### Summary of minimum optical phonon frequency and minimum direct gap for crystals of space group I4_1md

For 11 crystals of space group I4_1md, the minimum optical phonon frequency and minimum direct gap were calculated in the unnamed plane-wave code with PBEsol, and the table collects the results.

```
crystal,min. optical phonon at Γ (cm⁻¹),minimum direct gap (eV)
HfTiO4,64,2.58
TiSiO4,-77,1.57
HfSnO4,65,2.23
SnSiO4,79,2.40
Al2S3,83,3.00
Ga2Se3,43,1.73
Ga2S3,68,2.50
Ga2TeS2,47,2.11
In2S3,38,1.79
TiSnO4,72,1.70
In2Se3,32,1.31
```

A higher minimum optical phonon frequency tended to go with a larger minimum direct gap. A counterexample was TiSnO4 compared with HfTiO4. Its minimum optical phonon frequency of 72 cm⁻¹ exceeded the 64 cm⁻¹ of HfTiO4, but its minimum direct gap of 1.70 eV was smaller than the 2.58 eV of HfTiO4. For minimum optical phonon frequency, the extremes were Al2S3 at 83 cm⁻¹ and TiSiO4 at -77 cm⁻¹. The series Al2S3 83 cm⁻¹, Ga2S3 68 cm⁻¹, In2S3 38 cm⁻¹ differed in one element only, taken down a group, and the minimum optical phonon frequency fell throughout.

In the phonon table, negative frequencies stood for imaginary ones, which meant that the structure was not stable in this form.